Calculated band gaps of crystals of space group R3c

Calculations with HSEsol in VASP 6.6.1 gave band gaps for 15 crystals of space group R3c. The results are listed below. The structures used here come from a relaxation with PBEsol. That step came first. The mean atomic mass follows directly from the formula. It was not calculated.

| crystal | mean atomic mass (u) | band gap (eV) |
|---|---|---|
| AlInS3 | 48 | 2.622 |
| ScInO3 | 42 | 4.322 |
| NaNbO3 | 33 | 4.079 |
| BiFeO3 | 63 | 3.106 |
| ScGaO3 | 33 | 5.587 |
| AlGaO3 | 29 | 5.686 |
| LiTaO3 | 47 | 5.190 |
| AlBiO3 | 57 | 4.087 |
| RuBiO3 | 72 | 0.000 |
| ScBiO3 | 60 | 4.178 |
| GaInS3 | 56 | 1.286 |
| GaInO3 | 47 | 3.287 |
| ScAlO3 | 24 | 6.641 |
| YScO3 | 36 | 6.221 |
| AlGaS3 | 39 | 2.550 |

ScAlO3 has the largest band gap in the table, 6.641 eV. The smallest band gap belongs to RuBiO3, with 0.000 eV. Sorted by mean atomic mass, the crystals show a mostly falling band gap. A crystal with a higher mean atomic mass usually has a smaller band gap. ScBiO3 and AlGaS3 break the trend. The mean atomic mass is higher for ScBiO3 (60 u) than for AlGaS3 (39 u). The band gap is larger for ScBiO3 (4.178 eV) than for AlGaS3 (2.550 eV). Split the table by whether the crystals contain sulfur. The 3 that do have a mean band gap of 2.153 eV. The others have a mean of 4.365 eV. AlBiO3 and GaInS3 have nearly the same mean atomic mass, 57 u and 56 u. Their band gap differs clearly: 4.087 eV against 1.286 eV. The series ScAlO3 6.641 eV, ScGaO3 5.587 eV, ScInO3 4.322 eV replaces one element by the next one down its group. The band gap decreases at each step.